**Crystals that contain barium: band gaps**

Calculations with PBE, run in SIESTA, provide the band gaps of the 11 crystals that contain barium in the table below. r2SCAN provides the relaxed crystal structures that these calculations start from. Unlike the other columns, the mean atomic mass comes from the formula alone, not from the calculations.

```
crystal         structure  mean atomic mass (u)  band gap (eV)
BaTiTe3          P6_3/mmc                   114           0.00
Ba3Ti2TaO9         P4/mmm                    56           0.00
Ba2SnPbO6          P4/mmm                    70           0.00
BaNaHfBiO6         P4/nmm                    64           1.38
BaSrHfTiO6             Cm                    55           2.46
Ba2MgWO6            Fm-3m                    58           2.84
BaSrZr2O6           Fm-3m                    50           3.18
Ba2ZrHfO6          P4/mmm                    64           3.28
Ba2Sr2Zr3HfO12        P-1                    55           3.43
BaSrHf2O6          P4/mmm                    68           3.64
BaSrHf2O6           Fm-3m                    68           3.64
```

In this table, the mean atomic mass and the band gap show no clear relation. Ba3Ti2TaO9 and BaSrHfTiO6 have nearly the same mean atomic mass (56 u and 55 u) but clearly different band gaps (0.00 eV and 2.46 eV). PBE usually gives band gaps that are smaller than the measured values. The results do not tell us whether each of these crystals can be made. Some are known only on paper.